Table of maximum atomic spin moment, volume per atom, density and formation energy: crystals that contain gallium

The table below lists the maximum atomic spin moment, volume per atom, density and formation energy of 6 crystals that contain gallium, calculated at the PBEsol level with VASP 6.6.1.

| crystal | max. spin moment of an atom (μB) | volume per atom (Å³) | density (g/cm³) | formation energy (eV/atom) |
|---|---|---|---|---|
| GaCo6PdN2 (P4/mmm) | 1.402 | 10.248 | 9.04 | -0.1724 |
| CrGa4 (Immm) | 1.964 | 16.600 | 6.62 | 0.1423 |
| Mn2GaCo4Si (P4/nmm) | 2.826 | 10.946 | 8.41 | -0.3792 |
| Ga2FeTe4 (P-42m) | 3.016 | 29.120 | 5.75 | -0.1098 |
| Mn2GaInNi4 (R-3m) | 3.361 | 12.447 | 8.83 | -0.1819 |
| GdGa (CsCl type) | 6.830 | 22.392 | 8.42 | -0.6193 |

GaCo6PdN2 shows the highest density in the table, at 9.04 g/cm³, whilst Ga2FeTe4 shows the lowest, at 5.75 g/cm³. On the whole, crystals with a larger volume per atom have a lower density. Compare Mn2GaInNi4 with Mn2GaCo4Si: volume per atom 12.447 Å³ against 10.946 Å³, density 8.83 g/cm³ against 8.41 g/cm³. Here the larger volume per atom comes with a higher density, contrary to the tendency. Mn2GaInNi4 is the denser of the two despite its larger volume per atom, because its atoms are heavier on average: 66.15 u against 55.43 u for Mn2GaCo4Si.